**A table of distance to the site's neighbours and maximum atomic spin moment for point defects in crystals that contain silicon**

The table lists the distance to the site's neighbours and maximum atomic spin moment of 11 point defects in crystals that contain silicon. All values were calculated with PBE in VASP.

```
crystal   crystal structure                      defect  mean distance to neighbours (Å)  max. spin moment of an atom (μB)
V6GaSi                 Pm-3  As-doped, cell of 32 atoms                            2.669                              0.14
NiMoSi         half-Heusler  Al-doped, cell of 24 atoms                            2.478                              1.09
YNbSi2O8              I-4m2                      25% Ga                            1.832                              0.12
Si3GeO8                Immm  Sb-doped, cell of 48 atoms                            2.047                              0.29
HfSiO4                F-43m  In-doped, cell of 24 atoms                            2.014                              0.08
SiO2                 P3_221  Sb-doped, cell of 27 atoms                            1.990                              0.21
Sc2Si2O7               C2/m  Al-doped, cell of 33 atoms                            1.777                              0.32
CaMnSi               P4/nmm                      25% Fe                            2.370                              2.24
TiPtSi         half-Heusler                      25% Mn                            2.563                              3.49
TiNiSi2              P4/mmm  Fe-doped, cell of 32 atoms                            2.607                              1.03
CoNiSi2                Pmm2                      25% Zn                            2.490                              0.00
```

Knowing the maximum atomic spin moment of a crystal in this table says little about its distance to the site's neighbours. As-doped V6GaSi has the largest distance to the site's neighbours in the table, at 2.669 Å. Al-doped Sc2Si2O7 has the smallest distance to the site's neighbours, at 1.777 Å. The 5 crystals that contain oxygen have a mean distance to the site's neighbours of 1.932 Å, the rest one of 2.530 Å.